In the following table you will find 9 crystals that contain selenium together with their effective electron mass, shear modulus and bulk modulus. All of these numbers were calculated with PBEsol in VASP.

\begin{tabular}{lrrr}
\hline
crystal & electron mass (mₑ) & shear modulus (GPa) & bulk modulus (GPa) \\
\hline
ZnSe (R3m) & 0.094 & 28.3 & 65.94 \\
Zn2CdHgSe2S2 (P3m1) & 0.071 & 21.0 & 62.23 \\
Ca3MgSe4 (Pm-3m) & 0.170 & 35.5 & 54.28 \\
Mg2SeS (P3m1) & 0.223 & 16.3 & 52.68 \\
CaSe (rock salt) & 0.371 & 34.7 & 52.09 \\
Mg4Te2SeS (Pmm2) & 0.224 & 13.6 & 43.43 \\
ZnAl2Se4 (I-4) & 0.185 & 25.7 & 42.69 \\
Na8Se3S (Pm-3m) & 0.238 & 16.1 & 26.82 \\
Cs4SeS4 (P-43m) & 2.398 & 6.8 & 14.21 \\
\hline
\end{tabular}

A higher bulk modulus usually goes with a smaller effective electron mass here. CaSe and ZnAl2Se4 go against this: with 52.09 GPa against 42.69 GPa, CaSe has the higher bulk modulus, while its effective electron mass (0.371 mₑ) is larger than that of ZnAl2Se4 (0.185 mₑ). The effective electron mass ranges from 0.071 mₑ for Zn2CdHgSe2S2 to 2.398 mₑ for Cs4SeS4.